I have now computed density, mean nearest-neighbour distance and lattice parameter b for 7 crystals of space group Immm that contain antimony with PET-MAD-S 1.6, running UPET 0.3.1, and the results are collected in the following table. The mean atomic mass column is taken from the formulas and not from any of the runs.

```
crystal    density (g/cm³)  mean atomic mass (u)  mean nearest-neighbour distance (Å)   b (Å)
Na9SbP2               2.41                  32.6                               3.0069  7.0811
Na9Sb2P               2.74                  40.1                               3.0253  7.2844
Li9BiSb2              3.99                  42.9                               2.8285  6.5880
Li9Bi2Sb              4.56                  50.2                               2.8483  6.6483
KNi2Sb2P2             4.91                  66.0                               2.4534  7.0747
Sb2Te3                6.51                 125.3                               3.0409  6.3002
GaSb                  6.82                  95.7                               2.8373  5.0494
```

I find the largest lattice parameter b for Na9Sb2P, at 7.2844 Å, and the smallest lattice parameter b for GaSb, at 5.0494 Å. Broadly, a crystal with a higher density has a smaller lattice parameter b in these results. The trend does not hold for KNi2Sb2P2 and Li9BiSb2. Although the density of KNi2Sb2P2 is higher (4.91 g/cm³ compared with 3.99 g/cm³), its lattice parameter b of 7.0747 Å is larger than the 6.5880 Å of Li9BiSb2. The 3 crystals that contain phosphorus have a mean lattice parameter b of 7.1467 Å, while the others average 6.1465 Å.